## Computed density of states near the Fermi level, mean nearest-neighbour distance and work function for a set of films that contain molybdenum

Listed below are 8 films that contain molybdenum with their density of states near the Fermi level, mean nearest-neighbour distance and work function, as obtained from PBEsol calculations in VASP 6.6.1.

```
crystal           crystal structure                     film  DOS within 0.2 eV of the Fermi level (states/eV per atom)  mean nearest-neighbour distance (Å)  work function (eV)
Co3Mo(111)               Cu3Au type                    4.1 Å                                                       1.28                                2.377                 5.1
TaW2Mo3(010)                   Cmm2                    4.5 Å                                                       1.13                                2.572                 4.7
NbW2Mo(010)                    Cmm2                    6.7 Å                                                       0.96                                2.699                 4.8
Ta2Nb3Mo4(10-10)                  –  12 Å, Ta at the surface                                                       0.91                                2.674                 3.9
CoNiMoSi3(11-20)                R3m                    5.7 Å                                                       0.75                                2.288                 4.6
W3Mo2(110)                     C2/m                   12.6 Å                                                       0.71                                2.628                 4.3
MoAs2(100)                     C2/m                    3.9 Å                                                       0.68                                2.529                 4.5
TiMoSi3Ge(100)                   C2                    8.3 Å                                                       0.58                                2.516                 4.4
```

Of all entries, Co3Mo(111) has the largest work function, at 5.1 eV, and Ta2Nb3Mo4(10-10) the smallest, at 3.9 eV. A tendency is seen for the work function to be larger where the density of states near the Fermi level is higher. An exception to this tendency is Ta2Nb3Mo4(10-10): its density of states near the Fermi level is higher than that of MoAs2(100) (0.91 states/eV per atom against 0.68 states/eV per atom), yet its work function is smaller (3.9 eV against 4.5 eV).